This table gives computed surface energy, density of states near the Fermi level and work function for 7 films with (001) faces. The calculations used r2SCAN as implemented in VASP 6.6.1.

| crystal | crystal structure | film | surface energy (J/m²) | DOS within 0.2 eV of the Fermi level (states/eV per atom) | work function (eV) |
|---|---|---|---|---|---|
| TiRuO4(001) | P2_1/c | 4.9 Å | 1.350 | 0.3 | 5.8 |
| TaNiB2(001) | Pnma | 8.1 Å | 3.126 | 0.5 | 4.9 |
| RhSn(001) | P2_13 | 7.7 Å | 1.072 | 0.6 | 4.5 |
| FeNi(001) | Pmma | 4.3 Å | 2.064 | 0.6 | 4.7 |
| LiCoAs(001) | P4/nmm | 12.1 Å | 0.424 | 0.7 | 2.9 |
| Ta8Au(001) | I4/mmm | 5.1 Å | 2.886 | 1.2 | 3.7 |
| Y(001) | fcc | 19.9 Å | 1.001 | 1.9 | 2.7 |

The density of states near the Fermi level reaches its maximum of 1.9 states/eV per atom for Y(001). Its minimum, 0.3 states/eV per atom, belongs to TiRuO4(001). A higher density of states near the Fermi level usually goes with a smaller work function in this set. Ta8Au(001) and LiCoAs(001) form an exception. Ta8Au(001) leads in density of states near the Fermi level, with 1.2 states/eV per atom against 0.7 states/eV per atom. Its work function is larger nonetheless, with 3.7 eV against 2.9 eV.